## Calculated volume per atom, minimum direct gap, minimum optical phonon frequency and maximum zone-centre phonon frequency without LO shift for crystals of space group I4_1/amd

The table below lists the volume per atom, minimum direct gap, minimum optical phonon frequency and maximum zone-centre phonon frequency without LO shift of 11 crystals of space group I4_1/amd, calculated with r2SCAN in the unnamed plane-wave code.

```
crystal,volume per atom (Å³),minimum direct gap (eV),min. optical phonon at Γ (cm⁻¹),"max. phonon at Γ, no LO shift (cm⁻¹)"
YPO4,11.96,6.792,117.1,1057.99
LaPO4,13.79,5.487,105.7,1024.99
ScPO4,10.49,5.421,123.8,1081.61
TaBO4,8.84,4.074,162.1,1003.92
ThO2,19.79,3.492,96.6,499.89
PaYO4,12.86,3.385,137.6,663.89
BiVO4,14.32,2.868,64.9,876.82
BaAg2O2,18.54,2.167,33.7,518.49
ZnAu2O4,14.17,1.757,54.9,708.41
HfSiSe4,24.57,1.310,-37.9,469.98
MgHfN2,11.16,1.192,133.3,575.92
```

The largest volume per atom in the table is found for HfSiSe4 (24.57 Å³), and the smallest volume per atom for TaBO4 (8.84 Å³). Minimum optical phonon frequency and volume per atom run roughly against each other: the crystals with a higher minimum optical phonon frequency mostly have a smaller volume per atom. An exception is found for ThO2 and ZnAu2O4: ThO2 has the higher minimum optical phonon frequency of the two (96.6 cm⁻¹ against 54.9 cm⁻¹), yet its volume per atom is larger (19.79 Å³ against 14.17 Å³). The series ScPO4 10.49 Å³, YPO4 11.96 Å³, LaPO4 13.79 Å³ differs only in one element, taken from successive rows of the same group. The volume per atom rises steadily along it.

If a negative frequency is found in the phonon table, it corresponds to an imaginary mode, and the structure is then not stable in this form.